Below you'll find 13 crystals that contain phosphorus with their band gaps. These are calculated values. The method was PBEsol+D3(BJ), run in PySCF 2.15.1. The structures were not relaxed with the method used here. That step was done with PBE. The mean atomic mass is not a result of the calculations. It follows from the formula.

| crystal | structure | mean atomic mass (u) | band gap (eV) |
|---|---|---|---|
| GaAlP2 | R3m | 40 | 1.494 |
| GaAlP2 | P-4m2 | 40 | 1.517 |
| Al4As3P | P-43m | 45 | 1.249 |
| Al4SbAs2P | P-42m | 51 | 0.495 |
| Cd2P3Cl | C2/c | 59 | 1.059 |
| Al4B2Sb4AsP | P3m1 | 60 | 0.000 |
| Al4Sb3P | P-43m | 63 | 0.685 |
| Cd4P6ICl | C2 | 66 | 1.020 |
| Ga3In3SbP5 | Pm | 69 | 0.000 |
| InP | zinc blende | 73 | 0.351 |
| AlIn3As2P2 | R3m | 73 | 0.219 |
| Ga3In3SbAs2P3 | Pm | 77 | 0.000 |
| Al4In2Sb4AsP | P3m1 | 78 | 0.000 |

Mean atomic mass and band gap mostly move in opposite directions. Where the mean atomic mass is higher, the band gap is usually smaller. InP and Al4B2Sb4AsP go against this. InP has the higher mean atomic mass, 73 u against 60 u. Yet its band gap is larger, 0.351 eV against 0.000 eV. With 59 u and 60 u, Cd2P3Cl and Al4B2Sb4AsP are close in mean atomic mass. In band gap they are not, at 1.059 eV against 0.000 eV.